Using MACE with MACE-MPA-0, we calculated the volume per atom and density of 10 crystals of four elements. Here are the numbers. Unlike the other columns, the mean atomic mass is simply worked out from the formula.

```
crystal     structure  mean atomic mass (u)  volume per atom (Å³)  density (g/cm³)
Ba3Nb2PbO9      P-3m1                    63                  16.7              6.3
ZrNiSi2Ge2       F222                    59                  15.6              6.2
CrIn2TeO8        Cmmm                    45                  12.2              6.1
Al3InBi3As         Cm                   112                  31.8              5.9
InAgSO           P3m1                    68                  20.4              5.5
ScTaAl2O7        Cmmm                    36                  11.0              5.4
InCuSeS          Pmm2                    72                  23.6              5.1
BaSrAl4Ga4       C2/m                    61                  22.1              4.6
Mg3Zn2CdO6         Pm                    34                  13.0              4.4
NaTiSi2O6        C2/c                    22                  11.4              3.3
```

As a rule of thumb for this table, the higher the mean atomic mass, the larger the volume per atom, although the trend is not strict. The trend does not hold for Ba3Nb2PbO9 and BaSrAl4Ga4. The mean atomic mass is 63 u for Ba3Nb2PbO9 and 61 u for BaSrAl4Ga4, while the volume per atom is 16.7 Å³ for Ba3Nb2PbO9, which is smaller than the 22.1 Å³ of BaSrAl4Ga4.

The largest volume per atom in the table belongs to Al3InBi3As (31.8 Å³), and the smallest to ScTaAl2O7 (11.0 Å³). Among the 6 crystals that contain oxygen, the mean volume per atom comes to 14.1 Å³. The other crystals reach a mean of 23.3 Å³.